Computed formation energy and minimum direct gap for crystals that contain aluminium

For 14 crystals that contain aluminium, the table gives the formation energy and minimum direct gap as obtained from r2SCAN calculations carried out with VASP. The mean atomic mass is simply obtained from the formula, whereas the other values come from the calculations.

| crystal | structure | formation energy (eV/atom) | mean atomic mass (u) | minimum direct gap (eV) |
|---|---|---|---|---|
| AlGa4Sb5 | Imm2 | −0.2341 | 91 | 0.7 |
| Al4Sb3As | R3m | −0.3171 | 69 | 0.8 |
| Al3InAs4 | I-42m | −0.5690 | 62 | 1.9 |
| AlBiO3 | R-3c | −2.2890 | 57 | 3.1 |
| KAlTeS | Pmm2 | −1.0205 | 56 | 0.7 |
| CaAlSbO | P6_3mc | −1.8166 | 51 | 1.8 |
| LuAlO3 | P2_1/m | −3.5372 | 50 | 4.3 |
| MgAlGaS4 | R3m | −1.0836 | 36 | 0.5 |
| RbAlF4 | Pmmn | −3.6795 | 31 | 8.3 |
| Mg2AlInO5 | P6_3/mmc | −2.7762 | 30 | 3.3 |
| AlAsO4 | P3_121 | −2.2132 | 28 | 5.0 |
| Al2GaN3 | P3m1 | −1.3311 | 28 | 3.5 |
| Mg4ScAlO7 | P6_3/mmc | −3.2035 | 22 | 4.2 |
| AlGaB4N6 | Pm | −0.9283 | 19 | 3.4 |

Crystals with a higher formation energy tend to have a smaller minimum direct gap, although the trend is not without exceptions. AlGaB4N6 and CaAlSbO go against this trend. AlGaB4N6 has the higher formation energy of the two (−0.9283 eV/atom against −1.8166 eV/atom), yet its minimum direct gap, 3.4 eV, is larger than that of CaAlSbO, 1.8 eV. Of the crystals listed, RbAlF4 has the largest minimum direct gap, 8.3 eV, and MgAlGaS4 the smallest, 0.5 eV. If we separate the 3 crystals that contain antimony from the others, their mean minimum direct gap is 1.1 eV against 3.5 eV.